This table covers 9 crystals that contain vanadium. Listed are volume per atom, formation energy and density, calculated at the PBEsol level with VASP.

```json
[
  {"crystal": "Ta3VS10 (Cm)", "volume per atom (Å³)": 24.531, "formation energy (eV/atom)": -0.525, "density (g/cm³)": 4.4},
  {"crystal": "VWO5 (Pmc2_1)", "volume per atom (Å³)": 15.553, "formation energy (eV/atom)": -2.183, "density (g/cm³)": 4.8},
  {"crystal": "HfTi2VSe8 (P2/m)", "volume per atom (Å³)": 20.962, "formation energy (eV/atom)": -0.939, "density (g/cm³)": 6.3},
  {"crystal": "VCr5Si2 (P-4m2)", "volume per atom (Å³)": 11.325, "formation energy (eV/atom)": -0.447, "density (g/cm³)": 6.7},
  {"crystal": "LaVPb2O6 (Pmm2)", "volume per atom (Å³)": 16.429, "formation energy (eV/atom)": -2.140, "density (g/cm³)": 7.1},
  {"crystal": "V2InN (P6_3/mmc)", "volume per atom (Å³)": 12.803, "formation energy (eV/atom)": -0.746, "density (g/cm³)": 7.5},
  {"crystal": "TiVWN3 (Imm2)", "volume per atom (Å³)": 9.289, "formation energy (eV/atom)": -1.086, "density (g/cm³)": 9.7},
  {"crystal": "TaVCo6 (Cmmm)", "volume per atom (Å³)": 11.204, "formation energy (eV/atom)": -0.152, "density (g/cm³)": 10.8},
  {"crystal": "VW2N3 (P-6)", "volume per atom (Å³)": 10.200, "formation energy (eV/atom)": -0.610, "density (g/cm³)": 12.5}
]
```

Density and volume per atom tend to move in opposite directions: where density is higher, volume per atom is usually smaller. HfTi2VSe8 and VWO5 run against this tendency. HfTi2VSe8 has the higher density, 6.3 g/cm³ against 4.8 g/cm³, yet its volume per atom is larger: 20.962 Å³ against 15.553 Å³. HfTi2VSe8 is denser than VWO5 despite its larger volume per atom. Its atoms have a mean mass of 79.74 u, compared with 44.97 u for VWO5, and that accounts for the difference. Mean volume per atom is 10.764 Å³ for the 3 crystals that contain nitrogen and 16.667 Å³ for the rest. The largest volume per atom in the table belongs to Ta3VS10 at 24.531 Å³, the smallest to TiVWN3 at 9.289 Å³.